The table covers 8 crystals that contain palladium. Their densities of states near the Fermi level were not measured but calculated, using LDA as implemented in GPAW. All crystal structures came from an earlier relaxation with rev-vdW-DF2. The mean atomic mass in the table was not a result of the calculations but followed from the formula.

| crystal | DOS within 0.2 eV of the Fermi level (states/eV per atom) | mean atomic mass (u) |
|---|---|---|
| TiPdTe4 (P-3m1) | 0.529 | 110.8 |
| HfPdTe4 (P2/m) | 0.505 | 132.6 |
| PdPtTe4 (P2/m) | 0.461 | 135.3 |
| PdPtSe4 (P2/m) | 0.368 | 102.9 |
| HfPdTe4 (P-3m1) | 0.334 | 132.6 |
| HfPdSe4 (P2/m) | 0.287 | 100.1 |
| PdSnSe4 (P2/m) | 0.259 | 90.2 |
| PdPtS4 (P2/m) | 0.232 | 71.6 |

Where the density of states near the Fermi level was higher, the mean atomic mass was mostly higher too. Not every pair followed it. TiPdTe4 had a higher density of states near the Fermi level than PdPtTe4 (0.529 states/eV per atom against 0.461 states/eV per atom), but a mean atomic mass of 110.8 u, which was lower than the 135.3 u of PdPtTe4. The mean density of states near the Fermi level was 0.457 states/eV per atom for the 4 crystals that contain tellurium and 0.286 states/eV per atom for the rest.